Below are 10 point defects in crystals that contain nitrogen with their gap between filled and empty levels, maximum atomic spin moment and defect formation energy. All values were calculated with PBE using VASP.

```
crystal    crystal structure                                      defect  gap between filled and empty levels (eV)  max. spin moment of an atom (μB)  defect formation energy (eV)
AlGaIn2N4               P3m1  In vacancy (site 1 of 2), cell of 31 atoms                                     0.015                              0.51                           5.6
GaIn3N4                   Pm                Ga vacancy, cell of 31 atoms                                     0.140                              0.44                           6.7
Ga3AlN4                P-43m                Ga vacancy, cell of 31 atoms                                     0.397                              0.42                           7.0
In5BN6                    Cm            N interstitial, cell of 37 atoms                                     0.000                              0.37                           2.1
YN               zinc blende                 Y vacancy, cell of 31 atoms                                     0.254                              0.35                           8.8
Zn2GeSnN4                 Pc  Zn vacancy (site 2 of 2), cell of 31 atoms                                     0.000                              0.28                           4.8
ScAlGa2N4              P-42m           Ga interstitial, cell of 33 atoms                                     0.208                              0.11                           5.5
Al4GaInN6               P3m1   N vacancy (site 1 of 6), cell of 35 atoms                                     0.000                              0.09                           1.3
Ca3BN3                P4/mmm   N vacancy (5-fold site), cell of 27 atoms                                     0.000                              0.08                           4.0
Al2GaN3                   R3   N vacancy (site 1 of 4), cell of 47 atoms                                     0.000                              0.03                           6.1
```

The tendency is clear but not strict: a larger gap between filled and empty levels usually means a higher defect formation energy. The Ga interstitial in ScAlGa2N4 and the N vacancy in Al2GaN3 do not fit. The gap between filled and empty levels is larger for the Ga interstitial in ScAlGa2N4 (0.208 eV against 0.000 eV), while the defect formation energy of the Ga interstitial in ScAlGa2N4 is lower (5.5 eV against 6.1 eV).

Only neutral defects are considered, and atoms are taken from or given to the pure elements.